**Table of maximum shift of a host atom and defect formation energy for point defects in crystals that contain sulfur**

The following 12 point defects in crystals that contain sulfur were calculated with MACE-MPA-0, using MACE. For each crystal the table shows the maximum shift of a host atom and defect formation energy.

```json
[
  {"crystal": "Mg3Zn3SeS5", "crystal structure": "P3m1", "defect": "Zn vacancy (site 2 of 3), cell of 47 atoms", "max. shift of a host atom (Å)": 0.091, "defect formation energy (eV)": 3.7},
  {"crystal": "MgCdSeS", "crystal structure": "Pmm2", "defect": "Mg vacancy (site 1 of 3), cell of 23 atoms", "max. shift of a host atom (Å)": 0.093, "defect formation energy (eV)": 4.1},
  {"crystal": "MgZn3HgS5", "crystal structure": "R3m", "defect": "Zn vacancy (site 1 of 3), cell of 29 atoms", "max. shift of a host atom (Å)": 0.304, "defect formation energy (eV)": 3.6},
  {"crystal": "CaSO4", "crystal structure": "Pmn2_1", "defect": "Ca vacancy, cell of 23 atoms", "max. shift of a host atom (Å)": 0.325, "defect formation energy (eV)": 10.2},
  {"crystal": "NiS2", "crystal structure": "Pa-3", "defect": "Ni vacancy, cell of 23 atoms", "max. shift of a host atom (Å)": 0.082, "defect formation energy (eV)": 0.7},
  {"crystal": "Pb7TeSeS5", "crystal structure": "R3m", "defect": "S vacancy (site 3 of 5), cell of 41 atoms", "max. shift of a host atom (Å)": 0.175, "defect formation energy (eV)": 1.8},
  {"crystal": "CdS", "crystal structure": "wurtzite", "defect": "Cd interstitial, cell of 37 atoms", "max. shift of a host atom (Å)": 0.178, "defect formation energy (eV)": 1.8},
  {"crystal": "Ce2ZrS6", "crystal structure": "P-3m1", "defect": "Ce vacancy, cell of 35 atoms", "max. shift of a host atom (Å)": 0.922, "defect formation energy (eV)": 7.7},
  {"crystal": "NaS", "crystal structure": "P6_3/mmc", "defect": "Na vacancy (site 2 of 2), +1% biaxial strain in the (0001) plane, cell of 31 atoms", "max. shift of a host atom (Å)": 0.154, "defect formation energy (eV)": 1.8},
  {"crystal": "WMoS4", "crystal structure": "–", "defect": "W-on-Mo antisite, sheet, cell of 36 atoms", "max. shift of a host atom (Å)": 0.016, "defect formation energy (eV)": 0.1},
  {"crystal": "Zn3SeS2", "crystal structure": "R3m", "defect": "Se vacancy, cell of 23 atoms", "max. shift of a host atom (Å)": 0.548, "defect formation energy (eV)": 3.5},
  {"crystal": "ZrHfTeS3", "crystal structure": "–", "defect": "S-on-Te antisite, sheet, cell of 36 atoms", "max. shift of a host atom (Å)": 0.084, "defect formation energy (eV)": -0.9}
]
```

Of all the crystals listed, the Ca vacancy in CaSO4 has the highest defect formation energy, at 10.2 eV. The lowest value belongs to the S-on-Te antisite in ZrHfTeS3, at -0.9 eV. Crystals with a larger maximum shift of a host atom mostly have a higher defect formation energy as well, though this is a tendency and not a strict rule. The Cd interstitial in CdS and the Zn vacancy in Mg3Zn3SeS5 go against this trend. The Cd interstitial in CdS has the larger maximum shift of a host atom of the two (0.178 Å against 0.091 Å), yet its defect formation energy (1.8 eV) is lower than that of the Zn vacancy in Mg3Zn3SeS5 (3.7 eV).